This table holds calculated mean nearest-neighbour distance and surface energy for 12 films with (100) faces, obtained with PET-OMAD-S in UPET.

| crystal | crystal structure | film | mean nearest-neighbour distance (Å) | surface energy (J/m²) |
|---|---|---|---|---|
| W2Mo5(100) | C2/m | 14.0 Å | 2.619 | 3.536 |
| NbMo2(100) | Fmmm | 6.4 Å | 2.590 | 3.296 |
| CoWP(100) | Pnma | 11.6 Å | 2.238 | 3.035 |
| Ta3Ga2(100) | P4/mbm | 3.4 Å | 2.694 | 2.743 |
| ZrTiSi2Ge2(100) | C2 | 6.6 Å | 2.578 | 1.661 |
| PtIrSi2(100) | Pmn2_1 | 3.5 Å | 2.379 | 1.622 |
| ZrTiO4(100) | C2/m | 10.1 Å | 1.963 | 1.189 |
| Ti2SiGe(100) | C2/m | 4.3 Å | 2.586 | 1.134 |
| SrPd2Ge2(100) | I4/mmm | 6.5 Å | 2.601 | 0.916 |
| InAu3(100) | Pmmn | 4.7 Å | 2.906 | 0.783 |
| VO2(100) | P4_2/mnm | 6.8 Å | 1.809 | 0.752 |
| Nb2Te3(100) | C2/m | 6.2 Å | 2.769 | 0.152 |

Of all entries, the mean nearest-neighbour distance was largest for InAu3(100) (2.906 Å) and smallest for VO2(100) (1.809 Å). We saw no clear link between the surface energy and the mean nearest-neighbour distance of these crystals.